**Crystals of space group Pmm2, calculated volume per atom and minimum direct gap**

The table lists the volume per atom and minimum direct gap of 12 crystals of space group Pmm2, calculated with PBE in VASP. The mean atomic mass is determined by the formula and requires no calculation.

```
crystal     mean atomic mass (u)  volume per atom (Å³)  minimum direct gap (eV)
Al2InBN4                   29.45                10.913                      0.9
Sr2ZrHfO6                  54.09                14.409                      3.8
KLaZr2O6                   45.64                14.527                      3.6
SrZr2SnO6                  48.48                14.813                      3.2
BaZr2GeO6                  48.84                14.921                      3.4
Ca2CdGeO5                  38.35                20.446                      1.8
Al3Ga3As5N                 56.56                21.297                      0.5
HfTiPb2S6                  83.31                25.875                      1.1
YTlSeO                     97.06                29.641                      1.4
HfTiPb2Se6                111.46                30.114                      0.6
MgCd2SnSe4                 85.46                33.785                      1.4
CdPb3Te3S                 143.61                42.284                      0.9
```

The volume per atom is largest for CdPb3Te3S, at 42.284 Å³, and smallest for Al2InBN4, at 10.913 Å³. The table shows a tendency for the mean atomic mass to rise with the volume per atom. Although Ca2CdGeO5 has a larger volume per atom than Sr2ZrHfO6 (20.446 Å³ and 14.409 Å³), its mean atomic mass of 38.35 u is lower than the 54.09 u of Sr2ZrHfO6. The 3 crystals in the table that contain lead differ in mean volume per atom from the others: 32.758 Å³ compared with 19.417 Å³.

Compared with measurement, volumes from PBE are generally a little too large. The densities derived from them are accordingly a little too small.